# Table of point defects in crystals that contain silicon with computed density of states near the Fermi level, maximum shift of a host atom and defect formation energy

We computed density of states near the Fermi level, maximum shift of a host atom and defect formation energy with PBE in the unnamed code for 13 point defects in crystals that contain silicon, and the table gives the results.

\begin{tabular}{lrrrrr}
\hline
crystal & crystal structure & defect & DOS within 0.4 eV of the Fermi level (states/eV per atom) & max. shift of a host atom (Å) & defect formation energy (eV) \\
\hline
Si4GeC3 & P-43m & Si interstitial, cell of 65 atoms & 0.08 & 1.89 & 2.4 \\
Si2GeC & Pmn2\_1 & Si-on-C antisite, cell of 32 atoms & 0.17 & 0.31 & 0.3 \\
VSi3C4 & P3m1 & C vacancy (site 2 of 4), cell of 31 atoms & 0.26 & 0.32 & 2.2 \\
W2Si3Ge & Amm2 & Si vacancy (next to 3 Ge, 2 Si and 5 W), cell of 35 atoms & 0.30 & 0.20 & 1.9 \\
HfSi & Pnma & Si interstitial, cell of 33 atoms & 0.34 & 0.32 & 6.0 \\
Hf2Si2PI & P4mm & P vacancy, cell of 23 atoms & 0.38 & 0.15 & 2.1 \\
Pt4SiGe & Cmmm & Pt-on-Si antisite, cell of 24 atoms & 0.40 & 0.34 & 3.1 \\
ZrTiSi2 & Pmn2\_1 & Ti-on-Zr antisite, cell of 32 atoms & 0.40 & 0.07 & 0.5 \\
ZrSi2 & Fddd & Zr vacancy, cell of 35 atoms & 0.41 & 0.15 & 2.8 \\
HfTi7Si8 & Pm & Si vacancy (site 8 of 8), cell of 31 atoms & 0.54 & 0.16 & 2.6 \\
Ti2SiGe & Pmmm & Ti-on-Si antisite, −1.2\% biaxial strain in the (100) plane, cell of 32 atoms & 0.75 & 0.17 & 0.6 \\
BaEuSi4 & P-3m1 & Ba vacancy, cell of 23 atoms & 0.84 & 0.05 & 2.5 \\
Ni3W2Si & P6\_3/mmc & Ni vacancy, cell of 35 atoms & 0.96 & 0.12 & 1.8 \\
\hline
\end{tabular}

The maximum shift of a host atom and the density of states near the Fermi level tend to move in opposite directions: where the maximum shift of a host atom is larger, the density of states near the Fermi level is mostly lower. The tendency does not hold for the Pt-on-Si antisite in Pt4SiGe compared with the Si vacancy in W2Si3Ge. Although the maximum shift of a host atom of the Pt-on-Si antisite in Pt4SiGe is larger, at 0.34 Å against 0.20 Å, its density of states near the Fermi level of 0.40 states/eV per atom is higher than the 0.30 states/eV per atom of the Si vacancy in W2Si3Ge.

The Ti-on-Zr antisite in ZrTiSi2 and the Ti-on-Si antisite in Ti2SiGe form one more exception. Although the Ti-on-Si antisite in Ti2SiGe has the larger maximum shift of a host atom (0.17 Å, compared with 0.07 Å for the Ti-on-Zr antisite in ZrTiSi2), the density of states near the Fermi level of the Ti-on-Si antisite in Ti2SiGe is higher, at 0.75 states/eV per atom against 0.40 states/eV per atom. At one end of the density of states near the Fermi level range we find the Ni vacancy in Ni3W2Si with 0.96 states/eV per atom, and at the other end the Si interstitial in Si4GeC3 with 0.08 states/eV per atom. Defect energies here are for neutral defects, with atoms taken from or given to the pure elements.